Here 14 crystals of three elements are listed with maximum atomic spin moments. These values were calculated in FLEUR with LDA. The structures used here come from an earlier relaxation with PBE. The mean atomic mass is taken from the formula, not from the calculations.

| crystal | mean atomic mass (u) | max. spin moment of an atom (μB) |
|---|---|---|
| CoNi9Pt2 (Cmmm) | 81.4 | 1.8 |
| Fe4CoPt3 (I4/mmm) | 108.4 | 2.7 |
| CdCuO2 (R3m) | 52.0 | 0.0 |
| Co6WMo (P-6m2) | 79.2 | 0.2 |
| HfMoSe4 (P4/mmm) | 98.4 | 1.3 |
| FeCo2Ni (P4mm) | 58.1 | 2.5 |
| LiMn2S4 (spinel) | 35.0 | 2.5 |
| FeCoPt (I4mm) | 103.3 | 2.7 |
| PrCu3C2 (P6/mmm) | 59.3 | 2.1 |
| Ni9PdPt2 (Cmmm) | 85.4 | 0.7 |
| Fe3Co3Pt2 (P-4m2) | 91.8 | 2.6 |
| MnFe2Co3 (Cmmm) | 57.2 | 2.9 |
| Fe6Pd5Pt (P4/mmm) | 88.5 | 2.9 |
| LaNdH6 (R-3m) | 36.1 | 3.1 |

- In this table the maximum atomic spin moment and the mean atomic mass show no clear relation.
- The maximum atomic spin moment ranges from 0.0 μB for CdCuO2 to 3.1 μB for LaNdH6.
- Averaged over the 6 crystals that contain iron, the maximum atomic spin moment is 2.7 μB. Averaged over the others, it is 1.5 μB.